**Mean nearest-neighbour distance, minimum optical phonon frequency, elastic constant C11 and Debye temperature for a set of crystals of space group Fm-3m**

Using the unnamed code with PBEsol, the mean nearest-neighbour distance, minimum optical phonon frequency, elastic constant C11 and Debye temperature were calculated for 9 crystals of space group Fm-3m, and the table below gives the values.

```json
[
  {"crystal": "Zn2Ni6C", "mean nearest-neighbour distance (Å)": 2.0048, "min. optical phonon at Γ (cm⁻¹)": 128, "C11 (GPa)": 294.8, "elastic Debye temperature (K)": 480.46},
  {"crystal": "Sr2HfSiO6", "mean nearest-neighbour distance (Å)": 2.0151, "min. optical phonon at Γ (cm⁻¹)": 69, "C11 (GPa)": 351.9, "elastic Debye temperature (K)": 611.31},
  {"crystal": "Rb2SnCl6", "mean nearest-neighbour distance (Å)": 2.6961, "min. optical phonon at Γ (cm⁻¹)": 18, "C11 (GPa)": 19.4, "elastic Debye temperature (K)": 157.85},
  {"crystal": "Rh7Sn", "mean nearest-neighbour distance (Å)": 2.7145, "min. optical phonon at Γ (cm⁻¹)": 106, "C11 (GPa)": 388.6, "elastic Debye temperature (K)": 456.23},
  {"crystal": "InPd7", "mean nearest-neighbour distance (Å)": 2.7712, "min. optical phonon at Γ (cm⁻¹)": 98, "C11 (GPa)": 230.2, "elastic Debye temperature (K)": 292.42},
  {"crystal": "LiAg7", "mean nearest-neighbour distance (Å)": 2.8517, "min. optical phonon at Γ (cm⁻¹)": 66, "C11 (GPa)": 128.9, "elastic Debye temperature (K)": 256.11},
  {"crystal": "AlAg7", "mean nearest-neighbour distance (Å)": 2.8560, "min. optical phonon at Γ (cm⁻¹)": 51, "C11 (GPa)": 149.5, "elastic Debye temperature (K)": 267.74},
  {"crystal": "Cs2WI6", "mean nearest-neighbour distance (Å)": 3.0051, "min. optical phonon at Γ (cm⁻¹)": 28, "C11 (GPa)": 18.5, "elastic Debye temperature (K)": 105.19},
  {"crystal": "Cs2ZrI6", "mean nearest-neighbour distance (Å)": 3.1194, "min. optical phonon at Γ (cm⁻¹)": 14, "C11 (GPa)": 16.4, "elastic Debye temperature (K)": 105.13}
]
```

The minimum optical phonon frequency spans from 14 cm⁻¹ for Cs2ZrI6 up to 128 cm⁻¹ for Zn2Ni6C. In most cases, a crystal with a higher elastic constant C11 also has a higher minimum optical phonon frequency. Against this trend, Sr2HfSiO6 has a higher elastic constant C11 than Zn2Ni6C (351.9 GPa and 294.8 GPa), but a minimum optical phonon frequency that is lower, 69 cm⁻¹ as opposed to 128 cm⁻¹.